**Results for films that contain fluorine: mean nearest-neighbour distance, band gap and surface energy**

For 10 films that contain fluorine we compute the mean nearest-neighbour distance, band gap and surface energy with r2SCAN+D3(BJ)-ATM in the unnamed plane-wave code. The table gives the values.

```
crystal,crystal structure,film,mean nearest-neighbour distance (Å),band gap (eV),surface energy (J/m²)
SrF2(311),fluorite,10.6 Å,2.3699,6.160,1.09
GaInF6(11-20),R-3,5.2 Å,1.8562,4.668,0.90
K2NaAlF6(110),Fm-3m,11.5 Å,2.0213,6.425,0.69
KCaCO3F(11-20),P-6m2,5.2 Å,1.7686,4.708,0.60
KSrCO3F(11-20),P-6m2,13.1 Å,1.8193,4.295,0.58
KF(110),rock salt,9.4 Å,2.5823,5.482,0.55
Ba6NO3F2(010),C2/m,11.7 Å,2.6015,0.000,0.52
BaZnF4(010),Cmc2_1,21.8 Å,2.0976,5.388,0.43
Li2TiF6(001),P4_2/mnm,18.1 Å,1.8879,5.136,0.40
RbSbF6(11-20),R-3,11.6 Å,2.0198,6.308,0.18
```

Comparing the mean nearest-neighbour distance with the band gap, we see no consistent pattern. The mean nearest-neighbour distance barely separates KF(110) (2.5823 Å) from Ba6NO3F2(010) (2.6015 Å), while the band gap does: 5.482 eV against 0.000 eV.